Crystals of space group Amm2 and their calculated mean nearest-neighbour distance, density of states near the Fermi level and density

In a series of SIESTA calculations with PBE, the mean nearest-neighbour distance, density of states near the Fermi level and density were determined for 15 crystals of space group Amm2, and the table summarizes the outcome. Unlike the other columns, the mean atomic mass was not calculated but derived from the formula of each crystal.

```
crystal	mean atomic mass (u)	mean nearest-neighbour distance (Å)	DOS within 0.2 eV of the Fermi level (states/eV per atom)	density (g/cm³)
ZrHfS3O	63.6	2.3299	0.047	5.3
Cu2Ag3AuSn2	110.6	2.8159	0.280	10.3
La2CoPdSi4	69.4	2.5535	0.378	6.0
YNiC2	42.9	1.8395	0.331	5.8
BaSrRu2O6	52.3	2.1370	0.680	6.7
RbB3C5	19.8	1.6708	0.217	2.1
Al4As3N	43.3	2.2153	0.112	3.6
BaSrTa2O6	68.3	2.1841	0.257	8.3
Ti4Cu3Ag	61.2	2.6340	0.633	6.7
TiNbSi4	42.2	2.5264	0.436	4.7
Ti3Al4Mo3	53.9	2.5631	0.445	5.6
IrMoO5	52.6	1.8997	0.293	6.6
La2AuSi3Ge3	86.3	2.6237	0.312	6.5
TiTaSi4	56.9	2.5265	0.451	6.4
Ti3NiPd2Ge3	70.3	2.5127	0.555	7.6
```

Crystals with a larger mean nearest-neighbour distance tend to have a higher mean atomic mass as well, although the trend is not strict. Not all crystals follow the trend, as Ti4Cu3Ag and Ti3NiPd2Ge3 show. The mean nearest-neighbour distance is larger for Ti4Cu3Ag (2.6340 Å versus 2.5127 Å), but the mean atomic mass of Ti4Cu3Ag, 61.2 u, is lower than that of Ti3NiPd2Ge3, 70.3 u. The calculated mean nearest-neighbour distance reaches its largest value for Cu2Ag3AuSn2, namely 2.8159 Å, and its smallest for RbB3C5, namely 1.6708 Å.